What follows are 7 point defects in crystals that contain antimony with their outward shift of the neighbours and density of states near the Fermi level. Every value comes from our own rVV10 calculations in the unnamed plane-wave code.

| crystal | crystal structure | defect | mean outward shift of neighbours (Å) | DOS within 0.4 eV of the Fermi level (states/eV per atom) |
|---|---|---|---|---|
| GaGe2SbTe5 | P3m1 | Sb-on-Te antisite (next to 3 Ga), cell of 36 atoms | 0.15 | 0.26 |
| Ga2GeSb2Te7 | P3m1 | Te-on-Sb antisite (site 2 of 2), cell of 36 atoms | 0.02 | 0.44 |
| SbBr3O | C2/m | Br vacancy (site 2 of 3), cell of 29 atoms | −0.08 | 0.60 |
| GaAuSb2Te5 | P3m1 | Au vacancy, cell of 35 atoms | 0.02 | 0.45 |
| MnSb2Se4 | C2/m | Se vacancy (site 4 of 4), cell of 27 atoms | −0.12 | 0.22 |
| Ge2SnSb2Te6 | R3m | Te vacancy (site 6 of 6), cell of 32 atoms | 0.41 | 0.34 |
| InGe2SbTe5 | P3m1 | Sb-on-Te antisite (site 5 of 5), cell of 36 atoms | −0.06 | 0.33 |

In this table, the density of states near the Fermi level and the outward shift of the neighbours show no clear relation to each other. The density of states near the Fermi level ranges from 0.22 states/eV per atom for the Se vacancy in MnSb2Se4 up to 0.60 states/eV per atom for the Br vacancy in SbBr3O.